Calculated data: minimum direct gaps of 9 crystals that contain silicon. Method: AM05. Program: SIESTA 5.4.2. The calculations use structures relaxed beforehand with PBEsol. Mean atomic mass comes from the formula alone, not from the calculations.

| crystal | minimum direct gap (eV) | mean atomic mass (u) |
|---|---|---|
| Lu2Si2O7 (C2/m) | 4.77 | 47.10 |
| Mg2SiO4 (spinel) | 4.76 | 20.10 |
| ZnSiN2 (Pna2_1) | 3.84 | 30.37 |
| Si3Ge3N8 (P-6) | 3.22 | 29.59 |
| SiC (P6_3mc) | 2.97 | 20.05 |
| SiGe (zinc blende) | 1.90 | 50.36 |
| SiSnSe4 (C2) | 0.93 | 77.11 |
| SiGe (C2/c) | 0.70 | 50.36 |
| Si3Pb3N8 (R3) | 0.39 | 58.42 |

- The largest minimum direct gap is that of Lu2Si2O7, at 4.77 eV. The smallest minimum direct gap is that of Si3Pb3N8, at 0.39 eV.
- There is a tendency here. Crystals with a higher mean atomic mass usually have a smaller minimum direct gap.
- Compare Lu2Si2O7 with SiC. Lu2Si2O7 has the higher mean atomic mass (47.10 u against 20.05 u), but its minimum direct gap is larger (4.77 eV against 2.97 eV).
- For Mg2SiO4 and SiC, the mean atomic mass is close (20.10 u, 20.05 u). The minimum direct gap is 4.76 eV for Mg2SiO4 and 2.97 eV for SiC.